# Change in volume per atom, gap between filled and empty levels and distance to the site's neighbours in point defects in crystals that contain oxygen

The table below lists the change in volume per atom, gap between filled and empty levels and distance to the site's neighbours of 9 point defects in crystals that contain oxygen, all calculated with r2SCAN in VASP 6.6.1.

```
crystal    crystal structure                      defect  change in volume (%)  gap between filled and empty levels (eV)  mean distance to neighbours (Å)
Sr2ZrTiO6               I4/m  Ba-doped, cell of 30 atoms                 1.225                                     3.035                           2.8809
Ca3WO6                P2_1/c                    8.33% Cl                 6.440                                     0.424                           2.5751
NaO                    P-62m   F-doped, cell of 36 atoms                 0.773                                     0.497                           2.2744
HfO2                  rutile                     6.25% F                 1.016                                     0.000                           2.2513
Ba2TiSnO6               Amm2                     8.33% F                 2.254                                     0.000                           2.1886
MgZnO2                    Cm   Y-doped, cell of 36 atoms                 3.493                                     0.000                           2.1412
YCuO2                   R-3m  Hf-doped, cell of 28 atoms                -2.105                                     0.000                           2.1014
Bi2SeO2               I4/mmm  Al-doped, cell of 25 atoms                -0.746                                     1.113                           1.8307
AgReO4                I4_1/a  Tc-doped, cell of 24 atoms                -0.753                                     2.039                           1.7228
```

There is no evident pattern connecting the gap between filled and empty levels with the change in volume per atom among these crystals.